## Computed minimum direct gaps of selected crystals of two elements

For 12 crystals of two elements, the minimum direct gaps given here were calculated with rev-vdW-DF2, using Quantum ESPRESSO 7.5. The crystal structures had been relaxed with PBE+D3(BJ) before these calculations were performed. Unlike the other columns, the mean atomic mass is obtained from the formula alone and not from the calculations.

| crystal | structure | minimum direct gap (eV) | mean atomic mass (u) |
|---|---|---|---|
| ZrCl4 | P2/c | 3.5 | 46.60 |
| SnCl4 | P2/c | 2.2 | 52.10 |
| MoS2 | R3m | 1.8 | 53.36 |
| MoS2 | P6_3/mmc | 1.7 | 53.36 |
| CdCl2 | R-3m | 3.5 | 61.10 |
| HfCl4 | P2/c | 4.0 | 64.06 |
| HfS2 | CdI2 type | 1.7 | 80.87 |
| WS2 | P6_3/mmc | 1.8 | 82.65 |
| SnSe2 | CdI2 type | 0.7 | 92.22 |
| InSe | R3m | 0.2 | 96.90 |
| InSe | P6_3/mmc | 0.3 | 96.90 |
| HfSe2 | CdI2 type | 1.3 | 112.14 |

A tendency can be seen for the mean atomic mass to be lower in those crystals whose minimum direct gap is larger. One departure from this pattern concerns HfCl4 and SnCl4. The minimum direct gap of HfCl4 is larger (4.0 eV against 2.2 eV), while its mean atomic mass is higher (64.06 u against 52.10 u).